### Germanium vacancies, calculated outward shift of the neighbours, maximum shift of a host atom and defect formation energy

This section collects outward shift of the neighbours, maximum shift of a host atom and defect formation energy for 10 germanium vacancies. All values are my own PET-OMat-S results from UPET 0.3.1.

<table>
<tr><th>crystal</th><th>crystal structure</th><th>defect</th><th>mean outward shift of neighbours (Å)</th><th>max. shift of a host atom (Å)</th><th>defect formation energy (eV)</th></tr>
<tr><td>SiGeSnN4</td><td>Pm</td><td>Ge vacancy (site 1 of 2), cell of 27 atoms</td><td>0.156</td><td>0.36</td><td>8.451</td></tr>
<tr><td>GeO2</td><td>P4_2/mnm</td><td>Ge vacancy, cell of 23 atoms</td><td>0.073</td><td>0.10</td><td>10.979</td></tr>
<tr><td>WSiGe</td><td>Fmm2</td><td>Ge vacancy (next to 2 Ge, 3 Si and 5 W), cell of 26 atoms</td><td>−0.015</td><td>0.14</td><td>1.396</td></tr>
<tr><td>Zr2SiGeS2</td><td>P-4m2</td><td>Ge vacancy, cell of 23 atoms</td><td>−0.036</td><td>0.10</td><td>1.898</td></tr>
<tr><td>SiGe11</td><td>P3m1</td><td>Ge vacancy (site 5 of 11), cell of 47 atoms</td><td>−0.147</td><td>0.26</td><td>2.440</td></tr>
<tr><td>Si5Ge</td><td>C2/m</td><td>Ge vacancy, cell of 35 atoms</td><td>−0.268</td><td>0.44</td><td>3.444</td></tr>
<tr><td>SiGe3</td><td>P3m1</td><td>Ge vacancy (next to 3 Ge and 1 Si), cell of 35 atoms</td><td>−0.319</td><td>0.38</td><td>2.618</td></tr>
<tr><td>GeSn</td><td>P2_1/m</td><td>Ge vacancy (next to 1 Ge and 3 Sn), cell of 23 atoms</td><td>−0.441</td><td>0.47</td><td>1.623</td></tr>
<tr><td>Si3Ge4Sn</td><td>Pm</td><td>Ge vacancy (next to 3 Ge and 1 Si), cell of 31 atoms</td><td>−0.581</td><td>2.06</td><td>1.037</td></tr>
<tr><td>GeS2</td><td>I-42d</td><td>Ge vacancy, cell of 23 atoms</td><td>−0.653</td><td>0.95</td><td>3.320</td></tr>
</table>

Where the maximum shift of a host atom is larger, the outward shift of the neighbours tends to be smaller. The Ge vacancy in SiGeSnN4 and the Ge vacancy in Zr2SiGeS2 go against this: the Ge vacancy in SiGeSnN4 has the larger maximum shift of a host atom of the two (0.36 Å against 0.10 Å), yet its outward shift of the neighbours is larger (0.156 Å against −0.036 Å). I find the largest value of outward shift of the neighbours for the Ge vacancy in SiGeSnN4, 0.156 Å, and the smallest for the Ge vacancy in GeS2, −0.653 Å.

The defect energies are for neutral defects, with atoms exchanged with the pure elements.